## Density of states near the Fermi level and maximum atomic spin moment across a set of crystals of space group I4_1/amd

Below are density of states near the Fermi level and maximum atomic spin moment for 10 crystals of space group I4_1/amd. Every value is a calculated result. The calculations used PBEsol and were run in VASP 6.6.1.

```
crystal	DOS within 0.2 eV of the Fermi level (states/eV per atom)	max. spin moment of an atom (μB)
MoO2	0.526	1.59
ZnCuO2	0.530	0.33
VO2	0.626	1.05
FeB	0.711	1.37
LiFeS2	0.832	2.29
FePt	0.887	2.84
TiAg	1.015	1.01
FeNi	1.026	2.55
FeCo	1.191	2.44
NiPd	1.580	0.77
```

The maximum atomic spin moment ranges from 0.33 μB for ZnCuO2 to 2.84 μB for FePt. The density of states near the Fermi level does not follow the maximum atomic spin moment in any clear way here. Of the crystals in the table, 5 contain iron. Their mean maximum atomic spin moment is 2.30 μB. For the rest the mean is 0.95 μB.